We look at the extinction coefficient at 589 nm, extinction coefficient at 193 nm and lattice parameter c of 6 crystals of space group I-4 that contain selenium. The numbers are calculated, not measured. The method is HSE06, and the program is VASP 6.6.1.

| crystal | extinction coefficient at 589 nm | extinction coefficient at 193 nm | c (Å) |
|---|---|---|---|
| MgCuAgSiSe4 | 0.07 | 1.449 | 11.40 |
| AlGaAg2Se4 | 0.06 | 1.581 | 11.01 |
| AlGaAu2Se4 | 0.23 | 1.409 | 11.21 |
| Li2AlGaSe4 | 0.00 | 1.472 | 10.82 |
| CuAgHgSiSe4 | 0.33 | 1.497 | 11.44 |
| ZnCuAgSiSe4 | 0.13 | 1.548 | 11.71 |

The extinction coefficient at 589 nm does not follow the extinction coefficient at 193 nm in any clear way. Neither rises nor falls with the other. The highest extinction coefficient at 193 nm in the table is that of AlGaAg2Se4. The lowest is that of AlGaAu2Se4.